Ran 8 sheets that contain germanium in SIESTA with LDA. The table lists the resulting band gap, ionisation energy and electron affinity. Structures were relaxed beforehand with a different method, PBE+D3(BJ).

| crystal | form | band gap (eV) | ionisation energy (eV) | electron affinity (eV) |
|---|---|---|---|---|
| CrGeTe3 | single layer | 0.19 | 5.0 | 4.821 |
| GeSn2Se6 | 3 layers | 0.31 | 6.1 | 5.779 |
| SiGe5P6 | single layer | 1.62 | 5.8 | 4.183 |
| GePbAs2 | 2 layers | 0.15 | 4.8 | 4.676 |
| GeP | 2 layers | 0.66 | 4.9 | 4.290 |
| GeSn3Se7S | 2 layers | 0.30 | 6.1 | 5.760 |
| GaGeTe | 2 layers | 0.43 | 4.7 | 4.313 |
| SiGe2P3 | single layer | 1.72 | 5.8 | 4.073 |

- The band gap of SiGe2P3 is the largest here, 1.72 eV. That of GePbAs2 is the smallest, 0.15 eV.
- As band gap goes up, electron affinity mostly goes down. A few rows do not fit.
- One case that does not fit: GeSn2Se6 against GePbAs2. The band gap of GeSn2Se6 is larger (0.31 eV against 0.15 eV). Its electron affinity is larger (5.779 eV against 4.676 eV).
- The 3 crystals that contain phosphorus average 1.33 eV in band gap. The others average 0.28 eV.